The table below contains 6 crystals of space group P1 that contain bromine, together with their band gap and formation energy as calculated in VASP with PBEsol.

```
crystal      band gap (eV)  formation energy (eV/atom)
Sn4P4IBr3             0.36                      −0.164
K2H4BrCl5O2           2.48                      −1.094
Cs3P2Br4Cl5           1.72                      −1.246
Th2Pb2IBr11           2.93                      −1.509
Zn6As2PBr3            0.35                      −0.359
La2B4BrClO8           4.14                      −2.770
```

Crystals with a larger band gap tend to have a lower formation energy. The tendency does not hold for every pair. For Sn4P4IBr3, the band gap is larger than for Zn6As2PBr3 (0.36 eV and 0.35 eV), but the formation energy is higher (−0.164 eV/atom and −0.359 eV/atom).

Averaged over the 3 crystals that contain phosphorus, the formation energy is −0.590 eV/atom. For the remaining crystals the mean is −1.791 eV/atom. The formation energy ranges from −2.770 eV/atom for La2B4BrClO8 to −0.164 eV/atom for Sn4P4IBr3.